## Computed work function and density of states near the Fermi level for single layers

Each of the 17 single layers below appears with its work function and density of states near the Fermi level. The values come from calculations with PBEsol in VASP 6.6.1. The crystal structures rest on a relaxation with PBE, carried out before the present calculations.

```json
[
  {"crystal": "ReMoTe4", "work function (eV)": 4.48, "DOS within 0.2 eV of the Fermi level (states/eV per atom)": 0.365},
  {"crystal": "ReMoS4", "work function (eV)": 4.52, "DOS within 0.2 eV of the Fermi level (states/eV per atom)": 0.546},
  {"crystal": "MoTe2", "work function (eV)": 4.56, "DOS within 0.2 eV of the Fermi level (states/eV per atom)": 0.233},
  {"crystal": "TaNb2Se6", "work function (eV)": 5.01, "DOS within 0.2 eV of the Fermi level (states/eV per atom)": 0.643},
  {"crystal": "Ga2Te2S", "work function (eV)": 5.08, "DOS within 0.2 eV of the Fermi level (states/eV per atom)": 0.382},
  {"crystal": "In4GeSnTe8", "work function (eV)": 5.09, "DOS within 0.2 eV of the Fermi level (states/eV per atom)": 0.265},
  {"crystal": "FeSbSe4", "work function (eV)": 5.10, "DOS within 0.2 eV of the Fermi level (states/eV per atom)": 0.737},
  {"crystal": "Ta2V2Te4Se3S", "work function (eV)": 5.10, "DOS within 0.2 eV of the Fermi level (states/eV per atom)": 0.518},
  {"crystal": "WSnSe2S2", "work function (eV)": 5.39, "DOS within 0.2 eV of the Fermi level (states/eV per atom)": 0.258},
  {"crystal": "VWSe4", "work function (eV)": 5.41, "DOS within 0.2 eV of the Fermi level (states/eV per atom)": 0.482},
  {"crystal": "TaNbMo2Se8", "work function (eV)": 5.52, "DOS within 0.2 eV of the Fermi level (states/eV per atom)": 0.606},
  {"crystal": "Ta2PdSe2S4", "work function (eV)": 5.57, "DOS within 0.2 eV of the Fermi level (states/eV per atom)": 0.139},
  {"crystal": "HfWSe4", "work function (eV)": 5.59, "DOS within 0.2 eV of the Fermi level (states/eV per atom)": 0.529},
  {"crystal": "ZrWSe4", "work function (eV)": 5.59, "DOS within 0.2 eV of the Fermi level (states/eV per atom)": 0.504},
  {"crystal": "TiSnSe4", "work function (eV)": 5.85, "DOS within 0.2 eV of the Fermi level (states/eV per atom)": 0.224},
  {"crystal": "ZrSnSe4", "work function (eV)": 5.93, "DOS within 0.2 eV of the Fermi level (states/eV per atom)": 0.216},
  {"crystal": "MgCuCl4", "work function (eV)": 6.83, "DOS within 0.2 eV of the Fermi level (states/eV per atom)": 0.625}
]
```

The work function and the density of states near the Fermi level show no clear relation in this table. The density of states near the Fermi level ranges from 0.139 states/eV per atom for Ta2PdSe2S4 to 0.737 states/eV per atom for FeSbSe4. The work function hardly separates Ta2PdSe2S4 from ZrWSe4, at 5.57 eV and 5.59 eV, while the density of states near the Fermi level does, at 0.139 states/eV per atom and 0.504 states/eV per atom.